Here are 13 crystals of four elements. The columns show shear modulus, elastic constant C13 and formation energy. These are calculated values. The method is PET-OMat-S, and the program is UPET.

\begin{tabular}{lrrr}
\hline
crystal & shear modulus (GPa) & C13 (GPa) & formation energy (eV/atom) \\
\hline
TlFeAg2S4 (I-4) & 14.39 & 45.77 & -0.1748 \\
Hg4TeSe2S (P4/mmm) & 17.68 & 34.27 & 0.0014 \\
ZrInCoAu (P4mm) & 18.30 & 95.40 & -0.2701 \\
ZnCd3Se3S (R3m) & 18.39 & 31.11 & -0.6437 \\
Ni2PdRu2Si10 (R3m) & 25.46 & 133.04 & -0.3113 \\
In4AsP2N (R3m) & 29.02 & 36.20 & -0.0329 \\
Al2Ga2InP5 (R3m) & 43.60 & 36.83 & -0.4460 \\
Ni3PdSiGe (P3m1) & 52.38 & 114.37 & -0.3969 \\
MnFeNi3Cu3 (P-4m2) & 62.91 & 129.49 & 0.0203 \\
Al3GaFeNi3 (P4mm) & 69.26 & 140.62 & -0.5089 \\
AlFe2Co4Ge (P4/nmm) & 81.86 & 158.26 & -0.2712 \\
Y3Sc2AlN6 (P3m1) & 106.92 & 79.88 & -1.6438 \\
TaV5Si2C4 (P-3m1) & 132.86 & 157.28 & -0.5624 \\
\hline
\end{tabular}

There is a trend here. Where the shear modulus is higher, the elastic constant C13 is mostly higher as well. An exception is Y3Sc2AlN6 compared with Ni2PdRu2Si10. Its shear modulus is higher: 106.92 GPa versus 25.46 GPa. Its elastic constant C13 is lower: 79.88 GPa versus 133.04 GPa. Compare ZrInCoAu with ZnCd3Se3S. The shear modulus is almost equal, 18.30 GPa against 18.39 GPa. The elastic constant C13 is not: 95.40 GPa against 31.11 GPa.